Crystals that contain chromium, calculated volume per atom and maximum atomic spin moment

We calculated the volume per atom and maximum atomic spin moment of 11 crystals that contain chromium with PBE+U, using VASP. The results are collected in the table.

```
crystal      structure  volume per atom (Å³)  max. spin moment of an atom (μB)
RbK3Cr2F12       P-4m2                  17.0                              2.01
Rb2CrMo3O12       R-3m                  15.0                              2.01
Na2ZnCr2O6        Fdd2                  14.8                              2.04
Cr3CdNi8O16      P-4m2                  10.8                              2.24
MgCrBO4           Ccc2                  11.1                              2.87
Li3Cr2O5            Cm                   8.8                              2.89
Rb2NaCrF6        Fm-3m                  15.9                              2.91
K3CrF6           Fm-3m                  17.7                              2.91
LiCr8O13           R-3                  11.1                              2.91
HfCrF7            P2_1                  14.8                              2.91
Li3TiCr3O8        C2/m                   9.9                              2.92
```

The volume per atom did not follow the maximum atomic spin moment in any clear way here. HfCrF7 and Li3TiCr3O8 had nearly the same maximum atomic spin moment (2.91 μB and 2.92 μB) but clearly different volumes per atom (14.8 Å³ and 9.9 Å³). Taking only the 3 crystals that contain lithium gave a mean maximum atomic spin moment of 2.91 μB. The other crystals averaged 2.49 μB.